## Outward shift of the neighbours and defect formation energy of copper vacancies

The table below lists the outward shift of the neighbours and defect formation energy of 8 copper vacancies, all calculated with MACE-MPA-0 in MACE.

```
crystal    crystal structure                                      defect  mean outward shift of neighbours (Å)  defect formation energy (eV)
NiCu                    R-3m                Cu vacancy, cell of 31 atoms                                   0.0                          1.26
Cu                       hcp                Cu vacancy, cell of 35 atoms                                   0.0                          1.06
LiCu3                 I4/mmm  Cu vacancy (site 2 of 2), cell of 31 atoms                                   0.0                          0.92
Al4CuIr                 I422                Cu vacancy, cell of 23 atoms                                  -0.1                          0.91
Cu3Sn               P6_3/mmc                Cu vacancy, cell of 23 atoms                                   0.0                          0.31
GaCuSe2                I-42d                Cu vacancy, cell of 31 atoms                                  -0.1                          0.20
Al3NiCuPt             I4/mmm                Cu vacancy, cell of 23 atoms                                   0.0                          0.06
InCuSn2O6                 R3                Cu vacancy, cell of 39 atoms                                   0.1                         -0.36
```

Between the outward shift of the neighbours and the defect formation energy there is no clear relation in this table. Each defect is neutral, and its energy is given for atoms exchanged with the pure elements.